Table of band gap, mean nearest-neighbour distance and surface energy for films that contain gallium

We consider 12 films that contain gallium. For each of them, band gap, mean nearest-neighbour distance and surface energy were calculated with r2SCAN, using VASP.

```
crystal	crystal structure	film	band gap (eV)	mean nearest-neighbour distance (Å)	surface energy (J/m²)
Al2GaInTe3Se(010)	Immm	8.8 Å	0.000	2.84	0.3
Al3Ga2Sb4P(11-20)	R3m	6.4 Å	0.360	2.56	0.6
AlGa2Sb2As(11-20)	P3m1	6.4 Å	0.385	2.55	0.6
Al3GaInP5(11-20)	R3m	5.9 Å	0.811	2.35	1.0
AlGaInAs3(010)	Imm2	10.3 Å	1.061	2.48	0.7
GaAlAs2(11-20)	R3m	10.1 Å	1.115	2.44	0.8
Ga3As2P(010)	Imm2	11.8 Å	1.251	2.38	0.7
Ga3AlAs4(11-20)	P3m1	8.0 Å	1.758	2.42	0.7
AlGa2InP4(010)	Cm	9.8 Å	1.901	2.36	0.8
Ga3AlN4(010)	Cm	7.9 Å	2.324	1.87	2.1
AlGaS3(001)	C2/m	6.8 Å	2.488	2.23	0.7
ZnGa2S4(101)	I-42m	9.3 Å	2.538	2.22	0.6
```

There is a general trend between the band gap and the mean nearest-neighbour distance. It is not strict, but a larger band gap mostly means a smaller mean nearest-neighbour distance. Ga3AlAs4(11-20) and Al3GaInP5(11-20) run against this tendency. Although Ga3AlAs4(11-20) has the larger band gap (1.758 eV, compared with 0.811 eV for Al3GaInP5(11-20)), its mean nearest-neighbour distance of 2.42 Å is larger than the 2.35 Å of Al3GaInP5(11-20). Look at the column for the band gap. Its largest entry, 2.538 eV, is that of ZnGa2S4(101). Its smallest entry, 0.000 eV, is that of Al2GaInTe3Se(010).